### A computational survey of volume per atom, band gap and density of states near the Fermi level in crystals of space group I4/mmm that contain nitrogen

Using PBE within GPAW 26.7.0, we calculated the volume per atom, band gap and density of states near the Fermi level of 10 crystals of space group I4/mmm that contain nitrogen. The results are collected in the table. The mean atomic mass is fixed by the chemical formula and therefore does not depend on the calculations.

```
crystal  mean atomic mass (u)  volume per atom (Å³)  band gap (eV)  DOS within 0.2 eV of the Fermi level (states/eV per atom)
TiNb2N3                  45.9                10.377           0.00                                                      0.470
TaNb2N3                  68.1                10.759           0.00                                                      0.459
Ti3NbN4                  36.6                 9.912           0.00                                                      0.447
Ti2NbN3                  38.4                10.019           0.00                                                      0.443
HfNb2N3                  67.7                11.171           0.00                                                      0.417
Nb4N3                    59.1                11.898           0.00                                                      0.405
Zr2TiN3                  45.4                11.360           0.00                                                      0.380
HfTi2N3                  52.7                10.491           0.00                                                      0.373
Hf2TiN3                  74.5                11.203           0.00                                                      0.344
Zr2HfN3                  67.2                11.951           0.00                                                      0.318
```

Among the crystals considered, Zr2HfN3 has the largest volume per atom (11.951 Å³), while Ti3NbN4 has the smallest (9.912 Å³). With some exceptions, the crystals with a larger volume per atom show a lower density of states near the Fermi level. This tendency is not without exceptions. Although TiNb2N3 has the larger volume per atom (10.377 Å³ against 9.912 Å³ for Ti3NbN4), its density of states near the Fermi level of 0.470 states/eV per atom is higher than that of Ti3NbN4, 0.447 states/eV per atom.